For 15 crystals that contain tungsten, the density, volume per atom, density of states near the Fermi level and formation energy were calculated with PBEsol using VASP 6.6.1, and the results are gathered in the following table.

| crystal | structure | density (g/cm³) | volume per atom (Å³) | DOS within 0.2 eV of the Fermi level (states/eV per atom) | formation energy (eV/atom) |
|---|---|---|---|---|---|
| TiW | P3m1 | 11.87 | 16.2 | 1.321 | 0.277 |
| Cr7W | P2/m | 9.63 | 11.8 | 0.719 | 0.067 |
| Zr2V3W4Mo | Cmm2 | 12.34 | 15.7 | 0.956 | 0.041 |
| TiNiCuW | P4mm | 11.08 | 13.3 | 0.735 | 0.008 |
| ZrHfWMo3 | R3m | 11.55 | 17.8 | 0.511 | −0.147 |
| Ru3WGe4 | R3 | 11.22 | 14.4 | 0.697 | −0.187 |
| W3P2C | R32 | 13.32 | 13.0 | 0.401 | −0.211 |
| ZrTiWC | P-6m2 | 9.55 | 14.6 | 0.832 | −0.222 |
| WS3 | Imma | 6.18 | 18.8 | 0.549 | −0.299 |
| TaWSi | Ima2 | 14.43 | 15.1 | 0.724 | −0.388 |
| TiV2WSi4 | Pmm2 | 6.78 | 13.6 | 0.489 | −0.390 |
| ZrW2MoN4 | P2/m | 12.24 | 10.4 | 0.408 | −0.759 |
| TlW2BiO6 | Pmm2 | 11.28 | 12.9 | 0.409 | −1.496 |
| WSnO4 | Cmmm | 8.46 | 12.0 | 0.434 | −1.729 |
| LuWO4 | Cmmm | 9.35 | 12.5 | 0.470 | −2.667 |

As a rough tendency, rather than a strict rule, the density of states near the Fermi level is higher for those crystals whose formation energy is higher. ZrHfWMo3 runs against this tendency: its formation energy of −0.147 eV/atom is higher than that of TaWSi (−0.388 eV/atom), yet its density of states near the Fermi level, 0.511 states/eV per atom, is lower than the 0.724 states/eV per atom found for TaWSi. A further exception is found for W3P2C and TiV2WSi4. Of the two, W3P2C has the higher formation energy (−0.211 eV/atom against −0.390 eV/atom), yet its density of states near the Fermi level of 0.401 states/eV per atom is lower than the 0.489 states/eV per atom of TiV2WSi4.